### Results for films with (100) faces: surface energy and minimum direct gap

Below are calculated surface energy and minimum direct gap for 19 films with (100) faces. The values come from PBE calculations run in VASP.

| crystal | crystal structure | film | surface energy (J/m²) | minimum direct gap (eV) |
|---|---|---|---|---|
| Na5Br4Cl(100) | I4/mmm | 4.2 Å | 0.217 | 3.895 |
| LiGeBO4(100) | I-4 | 6.8 Å | 1.406 | 3.389 |
| AlGaO3(100) | C2/m | 6.0 Å | 0.382 | 3.078 |
| SiGeO4(100) | P-42_1m | 8.7 Å | 0.838 | 2.772 |
| TiWO5(100) | Pmn2_1 | 7.6 Å | 0.456 | 2.339 |
| MgZnO2(100) | Pmn2_1 | 6.6 Å | 1.104 | 2.229 |
| HfSnO4(100) | Cmmm | 6.8 Å | 0.754 | 1.698 |
| Zn4CdTe5(100) | I-4m2 | 8.9 Å | 0.220 | 1.579 |
| Ga3As2P(100) | Imm2 | 8.0 Å | 0.603 | 1.323 |
| AlGa2As3(100) | Imm2 | 8.1 Å | 0.606 | 1.315 |
| AlIn2SbAs2(100) | Imm2 | 4.4 Å | 0.375 | 1.291 |
| In5As2P3(100) | I-4m2 | 8.6 Å | 0.512 | 0.961 |
| CsAuBr3(100) | I4/mmm | 11.9 Å | 0.084 | 0.931 |
| Ga3Sb2As(100) | Imm2 | 8.6 Å | 0.454 | 0.929 |
| Al4InSb5(100) | Imm2 | 8.9 Å | 0.495 | 0.838 |
| Sc2GeTe3Se(100) | Imm2 | 14.5 Å | 0.100 | 0.705 |
| Ga5Sb2As3(100) | C2 | 18.8 Å | 0.710 | 0.671 |
| Ga3SbAs2(100) | I-4m2 | 8.4 Å | 0.493 | 0.632 |
| Al5As2P3(100) | Imm2 | 5.9 Å | 0.865 | 0.549 |

The minimum direct gap does not follow the surface energy in any clear way. The largest minimum direct gap belongs to Na5Br4Cl(100) and the smallest minimum direct gap to Al5As2P3(100).